Exercise: comparing change in volume per atom and distance to the site's neighbours across point defects in crystals that contain niobium

Let us work through a set of 9 point defects in crystals that contain niobium. Their change in volume per atom and distance to the site's neighbours were calculated with UPET 0.3.1 at the PET-MAD-S 1.6 level and are listed below.

| crystal | crystal structure | defect | change in volume (%) | mean distance to neighbours (Å) |
|---|---|---|---|---|
| TiTaNbC3 | I4mm | Mo-doped, cell of 30 atoms | -0.50 | 2.215 |
| TaNbP2 | Imm2 | 11.1% Ti | -0.20 | 2.519 |
| Nb3Sn | Pm-3n | 12.5% Sb | -0.13 | 2.961 |
| Hf2Nb3WN6 | P3m1 | 16.7% Ta | -0.11 | 2.193 |
| Nb3Ge | Pm-3n | 12.5% Ga | 0.10 | 2.887 |
| NbMo2 | CdI2 type | Sn-doped, cell of 27 atoms | 0.33 | 2.940 |
| Ta2Nb3N5 | Amm2 | 10% C | 0.73 | 2.223 |
| Hf2TiNb3N6 | P3m1 | 16.7% O | 0.75 | 2.286 |
| Nb2CN | Pm | 25% B | 1.10 | 2.246 |

Of all the crystals listed, Nb2CN with 25% B has the largest change in volume per atom, 1.10 %, while Mo-doped TiTaNbC3 has the smallest, -0.50 %. If we sort the crystals by change in volume per atom, the distance to the site's neighbours values come out in no recognisable order. The mean change in volume per atom is 0.62 % for the 4 crystals that contain nitrogen and -0.08 % for those that do not.